Density of states near the Fermi level, work function and surface energy for a set of films that contain tungsten

For 15 films that contain tungsten, we calculated the density of states near the Fermi level, work function and surface energy with PBEsol as implemented in GPAW.

\begin{tabular}{lrrrrr}
\hline
crystal & crystal structure & film & DOS within 0.2 eV of the Fermi level (states/eV per atom) & work function (eV) & surface energy (J/m²) \\
\hline
AlWN2(11-20) & P3m1 & 4.5 Å & 0.247 & 3.48 & 1.8 \\
AgW3(010) & Cmmm & 6.6 Å & 0.879 & 4.82 & 2.7 \\
CoWSi(100) & Pnma & 12.0 Å & 0.852 & 4.90 & 3.6 \\
TaW2Mo3(010) & Cmm2 & 9.0 Å & 0.827 & 4.79 & 3.2 \\
WMoSi4(101) & P4/mmm & 8.9 Å & 0.470 & 5.03 & 2.5 \\
TaWSi4(100) & C2/m & 16.0 Å & 0.423 & 4.30 & 2.5 \\
WO2(001) & rutile & 5.3 Å & 0.186 & 3.86 & 1.5 \\
WSiC2(11-20) & P3m1 & 4.6 Å & 0.428 & 4.49 & 2.2 \\
Ni4W(110) & I4/m & 4.0 Å & 1.236 & 4.70 & 3.0 \\
VWN2(100) & Imm2 & 4.2 Å & 0.895 & 4.17 & 3.2 \\
WGe2(100) & I4/mmm & 8.3 Å & 0.515 & 4.80 & 2.2 \\
CoWP(001) & Pnma & 6.7 Å & 0.707 & 4.35 & 2.9 \\
NbW2SiGe5(010) & Cm & 9.3 Å & 0.699 & 4.35 & 2.1 \\
TiRu2W(110) & P4/mmm & 6.3 Å & 0.742 & 4.63 & 2.7 \\
TaW(110) & Cmme & 6.6 Å & 1.148 & 4.08 & 3.6 \\
\hline
\end{tabular}

There is a tendency for the surface energy to be higher where the density of states near the Fermi level is higher. A departure from this pattern appears for Ni4W(110) and CoWSi(100). The density of states near the Fermi level is higher for Ni4W(110) (1.236 states/eV per atom) than for CoWSi(100) (0.852 states/eV per atom), yet the surface energy is lower for Ni4W(110) (3.0 J/m²) than for CoWSi(100) (3.6 J/m²). The density of states near the Fermi level is highest for Ni4W(110) and lowest for WO2(001).